Listed are 7 crystals of three elements together with their density and mean nearest-neighbour distance. The values were calculated in SevenNet with SevenNet-0+D3(BJ). While the other quantities are calculated, the mean atomic mass is fixed by the chemical formula.

| crystal | mean atomic mass (u) | density (g/cm³) | mean nearest-neighbour distance (Å) |
|---|---|---|---|
| Sc2Si2O7 (C2/m) | 23 | 3.354 | 1.717 |
| MgZnO2 (P3m1) | 30 | 4.200 | 1.981 |
| Cd3HgSe4 (Cm) | 107 | 6.105 | 2.658 |
| AlGaO3 (R-3) | 29 | 5.195 | 1.888 |
| Zn2GeO4 (I-42d) | 38 | 5.144 | 1.835 |
| In2HgTe4 (I-4) | 134 | 6.458 | 2.828 |
| BiSb3Te6 (R3m) | 134 | 6.978 | 3.047 |

The density and the mean nearest-neighbour distance tend to increase together: where the density is higher, the mean nearest-neighbour distance is mostly larger too. AlGaO3 and MgZnO2 illustrate that the relation is not strict: AlGaO3 has the higher density of the two (5.195 g/cm³ against 4.200 g/cm³), yet the smaller mean nearest-neighbour distance (1.888 Å against 1.981 Å). For the subset of 4 crystals that contain oxygen, the average density amounts to 4.473 g/cm³, whereas the other crystals give an average of 6.514 g/cm³. At the upper end of the density values stands BiSb3Te6, with 6.978 g/cm³. At the lower end stands Sc2Si2O7, with 3.354 g/cm³.